**Elastic constant C11, bulk modulus, lattice parameter a and shear modulus of crystals with the zinc-blende structure from calculation**

Listed below are 7 crystals with the zinc-blende structure with their elastic constant C11, bulk modulus, lattice parameter a and shear modulus, all calculated with WC in SIESTA.

```
crystal  C11 (GPa)  bulk modulus (GPa)   a (Å)  shear modulus (GPa)
MgO         133.66              112.30  4.6055                41.22
BAs         250.57              123.42  4.8115               118.22
HfC         175.33              168.78  5.0012                23.01
InN         158.89              126.27  5.0282                47.65
GaP         135.10               84.54  5.4749                53.66
AlAs        106.19               70.85  5.7113                39.37
InP          93.26               66.08  5.9164                31.67
```

Values of elastic constant C11 range from 93.26 GPa for InP up to 250.57 GPa for BAs. As a rule, though not always, the entries with a higher elastic constant C11 also show a higher bulk modulus. For BAs (elastic constant C11 250.57 GPa, bulk modulus 123.42 GPa) and HfC (elastic constant C11 175.33 GPa, bulk modulus 168.78 GPa), the tendency fails: the higher elastic constant C11 belongs to BAs, yet its bulk modulus is lower.